# Table of minimum optical phonon frequency, Young's modulus, elastic constant C11 and elastic constant C44 for crystals that contain tin

The following minimum optical phonon frequency, Young's modulus, elastic constant C11 and elastic constant C44 of 9 crystals that contain tin come from calculations I ran in MACE 0.3.16 with MACE-MPA-0.

```
crystal,min. optical phonon at Γ (cm⁻¹),Young's modulus (GPa),C11 (GPa),C44 (GPa)
Cd4SnS5 (R-3m),42.6,71.0,99.72,29.9
RbSn2As3O12 (R-3),44.4,85.8,77.14,45.4
SiSn (wurtzite),67.3,70.7,101.14,25.2
GeSnS2 (R-3m),-56.0,68.4,95.45,41.2
Ge3Sn7Pb2 (P3m1),15.1,28.3,48.73,8.3
MgSnTe2 (P4/mmm),39.7,52.3,63.48,16.1
In7Cu4Sn (P-43m),52.7,52.6,84.38,18.3
CoAg2Sn (F-43m),107.2,45.2,100.92,49.4
SnPb3O6 (R-3),58.0,124.9,180.15,45.4
```

- Where the elastic constant C11 is higher, the minimum optical phonon frequency tends to be higher too.
- Cd4SnS5 goes against this. Its elastic constant C11 is higher than that of In7Cu4Sn (99.72 GPa against 84.38 GPa), yet its minimum optical phonon frequency is lower (42.6 cm⁻¹ against 52.7 cm⁻¹).
- I see the same kind of exception when comparing GeSnS2 with RbSn2As3O12. The elastic constant C11 of GeSnS2 is higher, 95.45 GPa against 77.14 GPa, yet the minimum optical phonon frequency of GeSnS2 is lower, -56.0 cm⁻¹ against 44.4 cm⁻¹ for RbSn2As3O12.
- The minimum optical phonon frequency is highest for CoAg2Sn and lowest for GeSnS2.

I report imaginary phonon frequencies with a minus sign in the table. A structure with such a mode is not stable in this form.